Table of band gaps for crystals that contain barium

The table lists the band gaps of 9 crystals that contain barium, calculated with PW91 in GPAW. The crystal structures were relaxed beforehand with a different method, PBE. The mean atomic mass is not a calculated result but follows from the formula. Band gaps from PW91 are usually lower than the measured ones.

```
crystal    structure  mean atomic mass (u)  band gap (eV)
BaZnPdAs2       C2/m                    92           0.00
Ba3PbO         Pm-3m                   127           0.00
Ba2TaSnO6     P4/mmm                    67           0.00
BaCu2PI         I4mm                    84           0.29
Ba2TiSnO6       Amm2                    54           1.87
BaCaTi2O6       Pmm2                    37           2.07
Ba2ZrTiO6     P4/mmm                    51           2.20
BaTiO3           R3m                    47           2.50
BaWO4         I4_1/a                    64           4.62
```

Where the band gap is larger, the mean atomic mass is usually lower. Against this tendency, BaWO4 combines a larger band gap than BaCaTi2O6 (4.62 eV against 2.07 eV) with a mean atomic mass that is higher (64 u against 37 u).